Films that contain cobalt: net spin moment per atom, density of states near the Fermi level and work function

The table below gives calculated values of the net spin moment per atom, density of states near the Fermi level and work function for 12 films that contain cobalt. All calculations used rVV10 as implemented in VASP. For the geometries, we relied on an earlier relaxation with PBEsol.

```
crystal,crystal structure,film,net moment per atom (μB),DOS within 0.2 eV of the Fermi level (states/eV per atom),work function (eV)
Co4PdIr(110),–,"7 Å, Ir at the surface",1.362,1.275,5.3
CaCo2As2(101),–,"11 Å, As at the surface",0.059,0.677,4.7
Co2Pd(110),–,"7 Å, Pd at the surface",1.294,1.087,5.1
CoNi2(0001),P-3m1,12.0 Å,0.995,1.274,5.2
Co4CuPd(110),–,"7 Å, Cu at the surface",1.213,0.939,4.9
Ca3Co6As4P2(101),–,"11 Å, P at the surface",0.063,0.647,4.7
Cr6Co(111),–,"11 Å, Co at the surface",0.192,0.877,4.8
ThCo2Si2(100),I4/mmm,4.0 Å,0.000,0.576,4.3
AlCo2Cu2(110),Imm2,4.1 Å,0.577,0.774,4.9
Ti2CoO3(11-20),–,"8 Å, Co at the surface",0.224,0.420,4.6
Ca3Co6Sb2As4(101),–,"11 Å, Sb at the surface",0.000,0.820,4.5
Co4AgPd(110),–,"7 Å, Ag at the surface",1.211,0.912,4.9
```

- Of the crystals in the table, 4 contain palladium. Their mean net spin moment per atom is 1.270 μB, whereas that of the others is 0.264 μB.
- Across the table, net spin moment per atom and work function broadly rise together.
- Exceptions do occur. Co4CuPd(110) has a larger net spin moment per atom than CoNi2(0001) (1.213 μB against 0.995 μB), yet its work function is smaller (4.9 eV against 5.2 eV).